**Calculated change in volume per atom, distance to the site's neighbours and substitution energy of point defects in crystals that contain germanium**

I computed the change in volume per atom, distance to the site's neighbours and substitution energy of 14 point defects in crystals that contain germanium at the PET-MAD-S 1.6 level with UPET, and the table below summarizes the values.

| crystal | crystal structure | defect | change in volume (%) | mean distance to neighbours (Å) | substitution energy (eV) |
|---|---|---|---|---|---|
| Si4GeC3 | P-43m | N-doped, cell of 32 atoms | −0.376 | 1.9781 | −0.427 |
| Ge7SnC4 | Cm | P-doped, cell of 36 atoms | −0.574 | 1.9879 | 0.768 |
| Si3Ge2 | Imm2 | P-doped, cell of 30 atoms | −0.459 | 2.3688 | 0.149 |
| SiGe11 | Cm | As-doped, cell of 24 atoms | 0.787 | 2.5117 | 0.408 |
| Si5Ge | C2/m | Sn-doped, cell of 24 atoms | 2.121 | 2.5345 | 0.642 |
| ThRu2Ge2 | I4/mmm | Sn-doped, cell of 25 atoms | 1.825 | 2.6119 | 1.066 |
| Si3Ge11 | Cm | Sb-doped, cell of 28 atoms | 2.213 | 2.6335 | 0.729 |
| Ge7Pb | Pmm2 | As-doped, cell of 32 atoms | 0.556 | 2.6381 | 0.036 |
| CdCu2GeSe4 | I-42m | Sb-doped, cell of 32 atoms | 2.119 | 2.6408 | 1.057 |
| V3Ge | Pm-3n | Ga-doped, cell of 32 atoms | 0.141 | 2.6610 | 0.624 |
| LaAl2Ge2 | P-3m1 | Cd-doped, cell of 30 atoms | 1.283 | 2.6933 | 0.125 |
| Co4SiGe3 | R3 | Bi-doped, cell of 32 atoms | 4.859 | 2.7552 | 3.538 |
| WSiGe | Amm2 | Bi-doped, cell of 24 atoms | 3.704 | 2.8187 | 2.952 |
| Ge2Sn3 | Cm | In-doped, cell of 30 atoms | −0.093 | 3.1434 | −0.173 |

There is a general tendency for the substitution energy to be higher when the change in volume per atom is larger. The tendency does not hold for Cd-doped LaAl2Ge2 and P-doped Ge7SnC4. The change in volume per atom of Cd-doped LaAl2Ge2 is larger (1.283 %, against −0.574 % for P-doped Ge7SnC4). Its substitution energy is lower (0.125 eV, against 0.768 eV). The defects are neutral, and their energies are for atoms exchanged with the pure elements.